The table holds calculated bulk modulus and elastic constant C11. It covers 6 crystals of space group I422. The method is PET-MAD-S 1.6, and the program is UPET.

| crystal | bulk modulus (GPa) | C11 (GPa) |
|---|---|---|
| Nb2Se8I | 18 | 25.32 |
| V2Se8I | 21 | 27.39 |
| In4CuAg | 60 | 84.65 |
| ZnAl4Cu | 103 | 165.81 |
| Al4CuRh | 112 | 139.64 |
| Al4CuIr | 124 | 163.27 |

- A higher bulk modulus tends to go with a higher elastic constant C11.
- Compare Al4CuRh with ZnAl4Cu. The bulk modulus of Al4CuRh, 112 GPa, is higher than the 103 GPa of ZnAl4Cu. The elastic constant C11 of Al4CuRh, 139.64 GPa, is lower than the 165.81 GPa of ZnAl4Cu. This goes against the tendency.
- The bulk modulus ranges from 18 GPa for Nb2Se8I to 124 GPa for Al4CuIr.
- The mean bulk modulus is 113 GPa for the 3 crystals that contain aluminium. For the remaining crystals it is 33 GPa.